Using SIESTA 5.4.2 and WC, we calculated the minimum direct gap, ionisation energy and surface energy for 14 films with (100) faces, and the table shows the results.

| crystal | crystal structure | film | minimum direct gap (eV) | ionisation energy (eV) | surface energy (J/m²) |
|---|---|---|---|---|---|
| La4Y2O9(100) | C2/m | 13.5 Å | 2.398 | 3.3 | 1.56 |
| LiAgF2(100) | Pmn2_1 | 9.4 Å | 1.577 | 5.9 | 0.39 |
| Y2Si3N4O3(100) | P-42_1m | 3.8 Å | 2.737 | 4.9 | 1.95 |
| GeSnO4(100) | Cmmm | 6.5 Å | 0.839 | 8.0 | 1.01 |
| In3As2N(100) | Imm2 | 6.0 Å | 0.846 | 5.0 | 0.67 |
| K2HBrO(100) | P2_1/m | 6.3 Å | 3.804 | 4.3 | 0.21 |
| HfTiO4(100) | I-4m2 | 5.9 Å | 2.774 | 6.5 | 0.91 |
| KAuS(100) | Cmcm | 6.3 Å | 2.128 | 4.6 | 0.27 |
| NaZnSb(100) | P4/nmm | 4.4 Å | 0.631 | 3.2 | 0.49 |
| LiCuO2(100) | C2/m | 5.0 Å | 0.449 | 6.1 | 0.44 |
| LiAg2Br3(100) | Cmmm | 8.4 Å | 1.974 | 5.1 | 0.21 |
| GaIn2P3(100) | I-4m2 | 8.1 Å | 1.380 | 5.1 | 0.73 |
| LaVO4(100) | I4_1/amd | 7.5 Å | 3.330 | 6.9 | 0.48 |
| TiO2(100) | rutile | 7.0 Å | 2.099 | 7.7 | 0.99 |

Averaged over the 3 crystals that contain lithium, the surface energy is 0.35 J/m². Averaged over all the others, it is 0.84 J/m². There is no clear trend linking surface energy and ionisation energy among these crystals.